Results for crystals of three elements: elastic constant C11 and lattice thermal conductivity at 300 K

The table lists the elastic constant C11 and lattice thermal conductivity at 300 K of 13 crystals of three elements, calculated with PBEsol in VASP.

| crystal | C11 (GPa) | lattice thermal conductivity at 300 K (W/(m K)) |
|---|---|---|
| MgZnO2 (R3m) | 214.18 | 42 |
| TiCoSb (half-Heusler) | 286.14 | 25 |
| HfNiSn (half-Heusler) | 263.95 | 19 |
| ScPdSb (half-Heusler) | 164.95 | 14 |
| ScNiBi (half-Heusler) | 188.25 | 11 |
| ScAuSn (half-Heusler) | 150.51 | 11 |
| YNiSb (half-Heusler) | 207.39 | 10 |
| In4BiP3 (P-43m) | 78.53 | 8 |
| CdSnO3 (R-3) | 259.56 | 7 |
| Sr2ZnN2 (I4/mmm) | 126.74 | 7 |
| ZnCdTe2 (P-4m2) | 73.94 | 6 |
| CaClF (P4/nmm) | 107.87 | 3 |
| NaSrP (P-62m) | 75.68 | 3 |

A tendency is seen for the elastic constant C11 to be higher where the lattice thermal conductivity at 300 K is higher. Against this tendency, the elastic constant C11 of ScPdSb (164.95 GPa) is lower than that of CdSnO3 (259.56 GPa), even though the lattice thermal conductivity at 300 K of ScPdSb (14 W/(m K)) is higher than that of CdSnO3 (7 W/(m K)). Another exception is given by MgZnO2 and HfNiSn. Although the lattice thermal conductivity at 300 K of MgZnO2 is higher than that of HfNiSn (42 W/(m K) against 19 W/(m K)), the elastic constant C11 of MgZnO2 is lower (214.18 GPa against 263.95 GPa).